Below are the density and effective electron mass of 10 crystals of three elements. All values were calculated with PBE in VASP.

```
crystal           density (g/cm³)  electron mass (mₑ)
ZnSiO3 (Ibam)               3.256                 0.5
AlGa5P6 (P3m1)              3.723                 0.2
Al4InN5 (R3m)               4.171                 0.3
Mg4ZnSe5 (C2/m)             4.497                 0.3
Cd2SeS (P3m1)               4.992                 0.1
MgCd3O4 (P-43m)             5.622                 0.1
PtSnSe4 (Imma)              6.572                 0.4
YInN2 (R-3m)                6.948                 0.2
TlAg3Se2 (C2/m)             7.703                 0.2
Lu2MgO4 (I4/mmm)            8.950                 0.3
```

For density, the extremes were Lu2MgO4 at 8.950 g/cm³ and ZnSiO3 at 3.256 g/cm³. The values showed no evident connection between density and effective electron mass.

Densities from PBE are usually slightly too low, since its volumes are slightly larger than measured.